Shear modulus, mean nearest-neighbour distance and bulk modulus in crystals that contain lithium

I ran SevenNet-l3i5 calculations in SevenNet on 8 crystals that contain lithium to get their shear modulus, mean nearest-neighbour distance and bulk modulus. The table gives the results.

\begin{tabular}{lrrr}
\hline
crystal & shear modulus (GPa) & mean nearest-neighbour distance (Å) & bulk modulus (GPa) \\
\hline
LiAlFe4Se8 (F-43m) & 15 & 2.42 & 71.47 \\
LiInO2 (Cmmm) & 19 & 2.02 & 69.64 \\
SrLiAl (P6\_3/mmc) & 13 & 3.12 & 22.54 \\
LiSmO2 (P6\_3/mmc) & 24 & 1.95 & 91.78 \\
NaLi2Rh3O6 (C2/m) & 42 & 2.12 & 130.55 \\
Li2GaInO4 (C222\_1) & 29 & 1.92 & 70.95 \\
LiScTaS4 (P2/m) & 22 & 2.51 & 42.53 \\
NaLiY2Se4 (Cm) & 23 & 2.81 & 38.92 \\
\hline
\end{tabular}

On the whole, the mean nearest-neighbour distance is smaller where the bulk modulus is higher. NaLi2Rh3O6 does not fit this: its bulk modulus is higher than that of Li2GaInO4 (130.55 GPa against 70.95 GPa), yet its mean nearest-neighbour distance is larger (2.12 Å against 1.92 Å). Another case that does not fit is LiAlFe4Se8 compared with LiInO2. The bulk modulus of LiAlFe4Se8 is higher (71.47 GPa for LiAlFe4Se8, 69.64 GPa for LiInO2), while its mean nearest-neighbour distance is larger (2.42 Å for LiAlFe4Se8, 2.02 Å for LiInO2). LiAlFe4Se8 and Li2GaInO4 are almost equal in bulk modulus, at 71.47 GPa and 70.95 GPa. Their mean nearest-neighbour distances, 2.42 Å and 1.92 Å, are not.

I cannot tell from these calculations whether every one of these crystals can be made. Some are known only on paper.